### Summary of minimum direct gaps across crystals that contain silicon

I've put the minimum direct gaps of 19 crystals that contain silicon into the table below. The figures come from r2SCAN calculations run in VASP. The crystal structures themselves come from an earlier relaxation with LDA. Unlike the other values, the mean atomic mass does not depend on the calculations, only on the formula.

```
crystal             minimum direct gap (eV)  mean atomic mass (u)
SiO2 (rutile)                           6.6                  20.0
SiO2 (C222_1)                           6.3                  20.0
ZrSiO4 (Amm2)                           5.5                  30.6
SiC (zinc blende)                       5.1                  20.0
SiSe2O6 (P2_1/c)                        4.8                  31.3
Si3SnO8 (C2/m)                          4.4                  27.6
SiGeO4 (Cmmm)                           4.2                  27.5
SiGeO4 (P-42_1m)                        4.1                  27.5
SiC (P6_3mc)                            3.8                  20.0
HfSiGeSnO8 (I-4m2)                      3.2                  43.8
SnSiO4 (Cmmm)                           3.2                  35.1
TiSi4C5 (R3m)                           1.8                  22.0
Zn4Si3GeP8 (P-4)                        1.5                  41.6
Si7PbC8 (P3m1)                          1.2                  31.2
Si4GeSn5 (Imm2)                         1.0                  77.9
SiGe9 (R3m)                             0.7                  68.2
Fe3RuSi4 (R3)                           0.3                  47.6
Si5Sn3 (R3m)                            0.2                  62.1
Si2Sn (P3m1)                            0.2                  58.3
```

The mean atomic mass hardly differs between SiSe2O6 (31.3 u) and Si7PbC8 (31.2 u), whereas the minimum direct gap does: 4.8 eV for SiSe2O6, 1.2 eV for Si7PbC8. There is a general tendency for the minimum direct gap to be smaller where the mean atomic mass is higher. Take ZrSiO4 and SiC (P6_3mc), which do not fit: the mean atomic mass of ZrSiO4 is higher (30.6 u, against 20.0 u for SiC (P6_3mc)), whilst its minimum direct gap is larger (5.5 eV, against 3.8 eV).